Calculations with LDA in Quantum ESPRESSO 7.5 gave the electron affinity, ionisation energy and band gap of the 12 sheets that contain selenium listed here. The geometries used here came from an earlier relaxation with rev-vdW-DF2.

| crystal | form | electron affinity (eV) | ionisation energy (eV) | band gap (eV) |
|---|---|---|---|---|
| Sc2Ge2Se5 | 2 layers | 5.2 | 6.014 | 0.795 |
| Ti2Tl2AsPSe10 | single layer | 5.0 | 5.908 | 0.880 |
| PtSnSe4 | single layer | 4.9 | 5.651 | 0.719 |
| MgIn2Se4 | 2 layers | 5.2 | 5.516 | 0.329 |
| PdSeO3 | single layer | 4.4 | 5.466 | 1.023 |
| WSe2 | turned 180°, Se over a hollow | 3.9 | 5.328 | 1.400 |
| GeSnSe2 | 2 layers | 4.3 | 5.014 | 0.745 |
| GeSe | 4 layers | 4.0 | 4.853 | 0.854 |
| PbSe | 4 layers | 3.9 | 4.718 | 0.812 |
| Pb2TeSe | single layer | 3.9 | 4.686 | 0.800 |
| Ge2TeSe | single layer | 4.0 | 4.554 | 0.562 |
| Sn2TeSe | single layer | 4.0 | 4.321 | 0.343 |

A larger electron affinity mostly went together with a higher ionisation energy. An exception was Ge2TeSe: its electron affinity of 4.0 eV was larger than the 3.9 eV of WSe2, yet its ionisation energy, 4.554 eV, was lower than that of WSe2, 5.328 eV. The tendency did not hold for Sn2TeSe and PbSe either. Of the two, Sn2TeSe had the larger electron affinity (4.0 eV, against 3.9 eV for PbSe), and yet the ionisation energy of Sn2TeSe, 4.321 eV, was lower than the 4.718 eV of PbSe. The ionisation energy ranged from 4.321 eV for Sn2TeSe to 6.014 eV for Sc2Ge2Se5.